## Table of electronic permittivity, maximum zone-centre phonon frequency without LO shift and lattice parameter a for crystals of space group I-43m

The table lists the electronic permittivity, maximum zone-centre phonon frequency without LO shift and lattice parameter a of 6 crystals of space group I-43m. All values were calculated with PBE in VASP 6.6.1.

| crystal | electronic relative permittivity | max. phonon at Γ, no LO shift (cm⁻¹) | a (Å) |
|---|---|---|---|
| Si | 12.0 | 512.5 | 10.1016 |
| VTl3Se4 | 8.7 | 361.3 | 7.9057 |
| NbTl3Se4 | 7.7 | 303.5 | 8.0419 |
| TaTl3Se4 | 7.3 | 265.0 | 8.0653 |
| Na3TaSe4 | 5.6 | 256.5 | 7.5210 |
| Mg4Al6SO12 | 2.8 | 814.3 | 8.6196 |

The highest maximum zone-centre phonon frequency without LO shift belongs to Mg4Al6SO12, at 814.3 cm⁻¹. The lowest maximum zone-centre phonon frequency without LO shift belongs to Na3TaSe4, at 256.5 cm⁻¹. As a rule, the maximum zone-centre phonon frequency without LO shift is higher where the lattice parameter a is larger. The rule is not strict. Not every pair fits. For TaTl3Se4 the lattice parameter a is 8.0653 Å and the maximum zone-centre phonon frequency without LO shift is 265.0 cm⁻¹. For VTl3Se4 they are 7.9057 Å and 361.3 cm⁻¹. The maximum zone-centre phonon frequency without LO shift of TaTl3Se4 is lower, although its lattice parameter a is larger. Of the crystals listed, 3 contain thallium. Mean maximum zone-centre phonon frequency without LO shift: 309.9 cm⁻¹. Mean for the remainder: 527.8 cm⁻¹. One element moves down its group in the series VTl3Se4 361.3 cm⁻¹, NbTl3Se4 303.5 cm⁻¹, TaTl3Se4 265.0 cm⁻¹. The maximum zone-centre phonon frequency without LO shift decreases at every step.